Using SIESTA at the revPBE level, we have calculated the mean nearest-neighbour distance and density of 17 crystals of space group P-6m2. The results are collected in the table below. The mean atomic mass is not a calculated quantity but follows directly from the chemical formula.

| crystal | mean nearest-neighbour distance (Å) | mean atomic mass (u) | density (g/cm³) |
|---|---|---|---|
| Cr4MoN5 | 2.055 | 37.4 | 7.188 |
| Na2LiNbO4 | 2.067 | 26.2 | 3.219 |
| Na2LiSbO4 | 2.122 | 29.8 | 3.475 |
| Sc3GaN4 | 2.127 | 32.6 | 4.062 |
| NbVN2 | 2.134 | 43.0 | 7.201 |
| Na2AgSbO4 | 2.151 | 42.5 | 4.312 |
| HfNbN2 | 2.247 | 74.9 | 10.870 |
| ZrNbN2 | 2.250 | 53.0 | 7.608 |
| ZrHfN2 | 2.293 | 74.4 | 10.175 |
| YHSe | 2.488 | 56.3 | 5.440 |
| Co3Rh | 2.521 | 69.9 | 9.524 |
| Co3Ir | 2.528 | 92.3 | 12.383 |
| Zn2SeS | 2.626 | 60.4 | 5.447 |
| Cu2TeSe | 2.689 | 83.4 | 6.900 |
| Cd2SeS | 2.824 | 84.0 | 6.094 |
| Mg2Zn | 2.930 | 38.0 | 3.148 |
| InAg3 | 3.000 | 109.6 | 8.913 |

Across the table, the mean nearest-neighbour distance spans from 2.055 Å in Cr4MoN5 up to 3.000 Å in InAg3. In broad terms, the mean nearest-neighbour distance tends to be larger where the mean atomic mass is higher. Comparing HfNbN2 with Mg2Zn illustrates a departure from the trend. With a mean atomic mass of 74.9 u against 38.0 u, HfNbN2 might be expected to follow the pattern, yet its mean nearest-neighbour distance of 2.247 Å is smaller than the 2.930 Å found for Mg2Zn. Cr4MoN5 and Mg2Zn have nearly the same mean atomic mass (37.4 u and 38.0 u) but clearly different values of the mean nearest-neighbour distance (2.055 Å and 2.930 Å).